**Worked example: density, effective electron mass and volume per atom of crystals that contain molybdenum**

The table below lists the density, effective electron mass and volume per atom of 10 crystals that contain molybdenum. All values were calculated with LDA in CP2K 2026.2.

```
crystal    structure  density (g/cm³)  electron mass (mₑ)  volume per atom (Å³)
Na2TiMoO6         R3            4.374               0.826                10.850
MoS2             R3m            5.264               0.587                16.833
MoSeS         P6_3mc            6.292               0.527                18.209
MoSeS          P-6m2            6.280               0.631                18.244
MoSeS          P-3m1            6.266               0.559                18.284
Mo2Se3S        P-3m1            6.723               0.572                18.973
MoAsBr           R3m            7.214               0.429                19.242
Mo2TeSeS2        R3m            6.636               0.538                19.294
Mo2TeSeS2       P3m1            6.618               0.552                19.344
Mo4Te7S           Pm            7.580               0.611                23.899
```

A higher density mostly goes with a larger volume per atom in this table, but not in every case. The trend does not hold everywhere. Compared with MoSeS (P-3m1), MoSeS (P6_3mc) has a higher density (6.292 g/cm³ against 6.266 g/cm³), but its volume per atom is smaller (18.209 Å³ against 18.284 Å³). The density of a crystal is obtained by dividing the mean atomic mass by the volume per atom. If the mass is given in u and the volume in Å³, the result is multiplied by 1.6605 to get g/cm³. The lowest density in this set, 4.374 g/cm³, belongs to Na2TiMoO6, and the highest density, 7.580 g/cm³, belongs to Mo4Te7S.

Volumes calculated with LDA are usually slightly smaller than measured ones, so the densities come out slightly too high.